### Data set on point defects in crystals that contain silicon: defect formation energy and density of states near the Fermi level

In the table, 6 point defects in crystals that contain silicon are listed together with their defect formation energy and density of states near the Fermi level, obtained from PBE calculations performed in Quantum ESPRESSO 7.5.

| crystal | crystal structure | defect | defect formation energy (eV) | DOS within 0.4 eV of the Fermi level (states/eV per atom) |
|---|---|---|---|---|
| CaMnSi | P4/nmm | Ca vacancy, cell of 23 atoms | 2.4 | 0.76 |
| ZrTiSi2 | Pmc2_1 | Zr vacancy, cell of 31 atoms | 3.6 | 0.48 |
| TaSiC2 | P3m1 | C vacancy (site 6 of 6), cell of 35 atoms | 1.1 | 0.34 |
| PdPtSi2 | Pmc2_1 | Pd-on-Si antisite (next to 4 Pd, 2 Pt and 2 Si), cell of 32 atoms | 0.3 | 0.24 |
| Si5Ge2C3 | R3m | Ge-on-Si antisite (site 5 of 5), cell of 30 atoms | 0.6 | 0.22 |
| SiGe2Pb3 | P3m1 | Ge-on-Pb antisite (next to 1 Ge and 3 Si), cell of 24 atoms | -0.2 | 0.19 |

Of the crystals listed, the Ca vacancy in CaMnSi has the highest density of states near the Fermi level, 0.76 states/eV per atom, and the Ge-on-Pb antisite in SiGe2Pb3 has the lowest density of states near the Fermi level, 0.19 states/eV per atom. When the crystals are compared in pairs, the one with the higher defect formation energy usually also has the higher density of states near the Fermi level. This does not hold for the Zr vacancy in ZrTiSi2 compared with the Ca vacancy in CaMnSi. With a higher defect formation energy, 3.6 eV versus 2.4 eV, the Zr vacancy in ZrTiSi2 nonetheless has a lower density of states near the Fermi level, 0.48 states/eV per atom versus 0.76 states/eV per atom. All defects are taken as neutral. Their energies are given for exchange of atoms with the pure elements.